Density and volume per atom of crystals of space group I4/mmm that contain tungsten

I calculated density and volume per atom for 11 crystals of space group I4/mmm that contain tungsten with r2SCAN, using VASP 6.6.1. The results are collected in the table below. I derived the mean atomic mass from each formula. It is not a calculated result.

| crystal | density (g/cm³) | volume per atom (Å³) | mean atomic mass (u) |
|---|---|---|---|
| Pt2W | 20.44 | 15.546 | 191.33 |
| W2MoN3 | 13.54 | 10.338 | 84.28 |
| Ni8W | 11.00 | 10.955 | 72.60 |
| W3Si4 | 11.44 | 13.764 | 94.84 |
| ZrW2N3 | 12.87 | 10.769 | 83.49 |
| W3Ge4 | 13.20 | 15.129 | 120.29 |
| Al3W2 | 9.73 | 15.313 | 89.73 |
| W | 18.99 | 16.076 | 183.84 |
| CrW2MoO12 | 5.52 | 13.302 | 44.23 |
| TaW2N3 | 15.19 | 10.759 | 98.44 |
| Pd2W | 14.51 | 15.134 | 132.23 |

Crystals with a larger volume per atom mostly have a higher mean atomic mass as well. This does not hold for CrW2MoO12 and W2MoN3. Although CrW2MoO12 has the larger volume per atom (13.302 Å³ against 10.338 Å³), its mean atomic mass of 44.23 u is lower than that of W2MoN3, 84.28 u.

Another exception concerns Ni8W and TaW2N3: Ni8W has the larger volume per atom (10.955 Å³ against 10.759 Å³), yet its mean atomic mass is lower than that of TaW2N3 (72.60 u against 98.44 u). Of all the crystals, W has the largest volume per atom, at 16.076 Å³, and W2MoN3 has the smallest, at 10.338 Å³.